Crystals of space group Pmn2_1 that contain nitrogen: lattice parameter c, density and volume per atom

Calculated with PET-OMAD-S in UPET 0.3.1, the lattice parameter c, density and volume per atom of 12 crystals of space group Pmn2_1 that contain nitrogen are collected in the table below. From the formula alone follows the mean atomic mass, which is therefore not a calculated quantity.

```
crystal,c (Å),mean atomic mass (u),density (g/cm³),volume per atom (Å³)
TaNb2N3,5.0824,68.13,10.6,10.7
HfTiN,4.9840,80.12,9.9,13.5
HfTi3N2,5.0164,58.35,7.6,12.8
ZrTiN,5.1163,51.03,6.1,13.9
Ga2AsN,5.8011,57.09,5.9,16.2
In2PN,6.1917,68.66,5.7,19.8
Ga2PN,5.6964,46.11,5.0,15.2
B2AsN,4.8415,27.64,4.9,9.4
GaAlN2,5.0948,31.18,4.7,10.9
ScAlN2,4.4810,24.99,3.6,11.6
B2PN,4.6935,16.65,3.2,8.5
Al2PN,5.5114,24.74,2.8,14.6
```

Of all entries, In2PN shows the largest lattice parameter c and ScAlN2 the smallest, with 6.1917 Å and 4.4810 Å respectively. Taken over the whole table, a larger volume per atom is mostly found together with a larger lattice parameter c. Compare GaAlN2 and HfTiN. Although the lattice parameter c of GaAlN2 is larger (5.0948 Å against 4.9840 Å), its volume per atom (10.9 Å³) is smaller than the 13.5 Å³ of HfTiN. On average, the lattice parameter c is 5.5232 Å for the 4 crystals that contain phosphorus and 5.0522 Å for the rest.